The table lists the density of states near the Fermi level and distance to the site's neighbours of 9 point defects in crystals that contain selenium. All values were calculated with LDA in VASP 6.6.1.

| crystal | crystal structure | defect | DOS within 0.4 eV of the Fermi level (states/eV per atom) | mean distance to neighbours (Å) |
|---|---|---|---|---|
| TaMoTeSe3 | P3m1 | P-doped, cell of 24 atoms | 0.5 | 2.4082 |
| TaMoSe3S | P3m1 | 16.7% P | 0.4 | 2.4402 |
| PdTeSe | P3m1 | S-doped, cell of 27 atoms | 0.4 | 2.4622 |
| PdSe2 | Pa-3 | 25% Cu | 0.6 | 2.5140 |
| NbSe2 | – | 7.14% As, sheet | 0.7 | 2.5698 |
| VTeSe | – | 8.33% Ta, sheet | 0.7 | 2.6444 |
| TaWSe2S2 | P3m1 | Sb-doped, cell of 24 atoms | 0.4 | 2.8497 |
| LaY3Se4 | Pm-3m | Sr-doped, cell of 32 atoms | 0.5 | 2.8568 |
| Bi3Se4 | – | Cl-doped, sheet, cell of 28 atoms | 0.4 | 2.8871 |

The distance to the site's neighbours is largest for Cl-doped Bi3Se4, at 2.8871 Å, and smallest for P-doped TaMoTeSe3, at 2.4082 Å. The density of states near the Fermi level does not follow the distance to the site's neighbours in any clear way here. The 3 crystals that contain tellurium have a mean distance to the site's neighbours of 2.5049 Å. The others have a mean of 2.6863 Å.